This table covers 11 crystals of space group Pm-3m that contain arsenic. Their linear thermal expansion coefficient at 300 K, Young's modulus and volume per atom come from PBEsol calculations run in VASP.

| crystal | linear thermal expansion at 300 K (×10⁻⁶/K) | Young's modulus (GPa) | volume per atom (Å³) |
|---|---|---|---|
| La3YAs4 | 10.1 | 109.41 | 27.39 |
| Y4AsP3 | 9.2 | 148.23 | 22.43 |
| LaY3As4 | 10.0 | 124.52 | 25.01 |
| La4Sb3As | 10.7 | 83.81 | 32.34 |
| La4As3P | 9.6 | 107.56 | 28.06 |
| Sc4As3P | 10.2 | 146.68 | 19.44 |
| Y4As3P | 9.7 | 139.17 | 23.32 |
| Sc4AsP3 | 9.7 | 158.13 | 18.57 |
| La4AsP3 | 9.2 | 112.57 | 27.14 |
| LaSc3As4 | 11.6 | 122.41 | 22.34 |
| La4SbAs3 | 10.3 | 96.69 | 29.82 |

- In most pairs, the crystal with the larger volume per atom has the lower Young's modulus.
- Y4As3P and LaSc3As4 run against this tendency: Y4As3P has the larger volume per atom (23.32 Å³ against 22.34 Å³), yet its Young's modulus is higher, 139.17 GPa against 122.41 GPa.
- At 158.13 GPa, the Young's modulus of Sc4AsP3 is the highest in the set, and at 83.81 GPa, that of La4Sb3As is the lowest.
- Of the crystals listed, 7 contain lanthanum. Their mean Young's modulus is 108.14 GPa, while that of the others is 148.05 GPa.